Each of the 11 iodine-doped crystals that contain sulfur in the table has its maximum gap near the Fermi level, substitution energy and distance to the site's neighbours listed, as calculated with PBEsol in VASP 6.6.1.

| crystal | crystal structure | defect | max. gap near the Fermi level (eV) | substitution energy (eV) | mean distance to neighbours (Å) |
|---|---|---|---|---|---|
| VTl3S4 | I-43m | I-doped, cell of 32 atoms | 1.64 | 0.7 | 2.5791 |
| Ga2TeSO | Imm2 | I-doped, cell of 30 atoms | 1.34 | 0.9 | 2.7030 |
| Pb3SeS2 | I4/mmm | I-doped, cell of 30 atoms | 0.25 | 0.4 | 3.2681 |
| MgZn5Te3S3 | P3m1 | I-doped, cell of 36 atoms | 0.42 | 1.3 | 2.8562 |
| Zn2SeS | P3m1 | I-doped, cell of 32 atoms | 1.40 | 2.0 | 2.7667 |
| ZnCdSeS | P3m1 | I-doped, cell of 36 atoms | 0.61 | 1.1 | 2.8986 |
| ZnS | zinc blende | I-doped, cell of 32 atoms | 1.90 | 2.5 | 2.7733 |
| Be3CdSe3S | R3m | I-doped, cell of 32 atoms | 2.47 | 2.8 | 2.6533 |
| Mg4Te2SeS | Amm2 | I-doped, cell of 32 atoms | 1.75 | 1.9 | 3.0083 |
| Cd3TeS2 | Cmc2_1 | I-doped, cell of 36 atoms | 0.89 | 0.5 | 3.0347 |
| Cd3TeSeS | P3m1 | I-doped, cell of 24 atoms | 0.23 | 0.1 | 2.9898 |

In most pairs, the crystal with the higher substitution energy also has the larger maximum gap near the Fermi level. The tendency does not hold for I-doped MgZn5Te3S3 and I-doped VTl3S4. The substitution energy of I-doped MgZn5Te3S3 is higher, at 1.3 eV against 0.7 eV, but its maximum gap near the Fermi level is smaller: 0.42 eV against 1.64 eV. No crystal here exceeds the substitution energy of I-doped Be3CdSe3S, which is 2.8 eV, and none falls below that of I-doped Cd3TeSeS, which is 0.1 eV. The defects are neutral, and their energies refer to atoms exchanged with the pure elements.